Calculated values of density and lattice parameter a follow for 6 crystals of space group P4_2/mnm. Method: HISS. Program: unnamed code.

```
crystal  density (g/cm³)   a (Å)
V2WO6                6.7  4.5885
TiSe2                5.1  6.1328
TiO2                 4.3  4.5541
ScN                  3.3  5.7636
TiS2                 3.2  5.8118
AlN                  3.2  5.2565
```

The lattice parameter a of TiSe2 is the largest in the set (6.1328 Å). The lattice parameter a of TiO2 is the smallest (4.5541 Å). No clear link between the density and the lattice parameter a appears in these results.